Below we give the minimum direct gap and mean nearest-neighbour distance for 18 crystals of space group R3m, as calculated with LDA in GPAW 26.7.0. Unlike the other columns, the mean atomic mass is not a calculated result. It follows from the formula alone.

```json
[
  {"crystal": "BN", "minimum direct gap (eV)": 4.60, "mean atomic mass (u)": 12, "mean nearest-neighbour distance (Å)": 1.437},
  {"crystal": "SrHfO3", "minimum direct gap (eV)": 4.02, "mean atomic mass (u)": 63, "mean nearest-neighbour distance (Å)": 2.152},
  {"crystal": "SrZrO3", "minimum direct gap (eV)": 3.84, "mean atomic mass (u)": 45, "mean nearest-neighbour distance (Å)": 2.133},
  {"crystal": "HfGeO3", "minimum direct gap (eV)": 3.55, "mean atomic mass (u)": 60, "mean nearest-neighbour distance (Å)": 1.980},
  {"crystal": "ZnBeS2", "minimum direct gap (eV)": 3.28, "mean atomic mass (u)": 35, "mean nearest-neighbour distance (Å)": 2.133},
  {"crystal": "MgZnS2", "minimum direct gap (eV)": 2.40, "mean atomic mass (u)": 38, "mean nearest-neighbour distance (Å)": 2.323},
  {"crystal": "ScGaO3", "minimum direct gap (eV)": 2.23, "mean atomic mass (u)": 33, "mean nearest-neighbour distance (Å)": 2.003},
  {"crystal": "WS2", "minimum direct gap (eV)": 1.98, "mean atomic mass (u)": 83, "mean nearest-neighbour distance (Å)": 2.385},
  {"crystal": "ZnAlPS", "minimum direct gap (eV)": 1.95, "mean atomic mass (u)": 39, "mean nearest-neighbour distance (Å)": 2.296},
  {"crystal": "ZnGaPS", "minimum direct gap (eV)": 1.72, "mean atomic mass (u)": 50, "mean nearest-neighbour distance (Å)": 2.315},
  {"crystal": "AlBP2", "minimum direct gap (eV)": 1.55, "mean atomic mass (u)": 25, "mean nearest-neighbour distance (Å)": 2.063},
  {"crystal": "LuGaO3", "minimum direct gap (eV)": 1.51, "mean atomic mass (u)": 59, "mean nearest-neighbour distance (Å)": 2.049},
  {"crystal": "ZnInPS", "minimum direct gap (eV)": 0.67, "mean atomic mass (u)": 61, "mean nearest-neighbour distance (Å)": 2.362},
  {"crystal": "ScSbTeSe2", "minimum direct gap (eV)": 0.60, "mean atomic mass (u)": 90, "mean nearest-neighbour distance (Å)": 2.757},
  {"crystal": "ZnCdSe2", "minimum direct gap (eV)": 0.60, "mean atomic mass (u)": 84, "mean nearest-neighbour distance (Å)": 2.456},
  {"crystal": "MgSnSeS", "minimum direct gap (eV)": 0.54, "mean atomic mass (u)": 64, "mean nearest-neighbour distance (Å)": 2.714},
  {"crystal": "GePbTeSe", "minimum direct gap (eV)": 0.32, "mean atomic mass (u)": 122, "mean nearest-neighbour distance (Å)": 2.883},
  {"crystal": "BiSbTeSe2", "minimum direct gap (eV)": 0.22, "mean atomic mass (u)": 123, "mean nearest-neighbour distance (Å)": 2.881}
]
```

Of all entries, BN shows the largest minimum direct gap, at 4.60 eV, while BiSbTeSe2 shows the smallest minimum direct gap, at 0.22 eV. The mean nearest-neighbour distance and the minimum direct gap run in opposite directions: where the mean nearest-neighbour distance is larger, the minimum direct gap is usually smaller. One exception is MgZnS2: its mean nearest-neighbour distance is larger than that of LuGaO3 (2.323 Å against 2.049 Å), yet its minimum direct gap is larger (2.40 eV against 1.51 eV). The trend also fails for SrHfO3 relative to ScGaO3. For SrHfO3 we obtain a mean nearest-neighbour distance of 2.152 Å and a minimum direct gap of 4.02 eV, and for ScGaO3 the values are 2.003 Å and 2.23 eV. Thus SrHfO3 has the larger mean nearest-neighbour distance but the larger minimum direct gap. Averaged over the 5 crystals that contain selenium, the minimum direct gap is 0.46 eV. The other crystals give a mean of 2.56 eV. The minimum direct gap drops steadily through ZnAlPS 1.95 eV, ZnGaPS 1.72 eV, ZnInPS 0.67 eV, where a single element descends its group.

Calculations of this kind leave open whether each of these crystals can be synthesised. Some of them exist only as computed structures.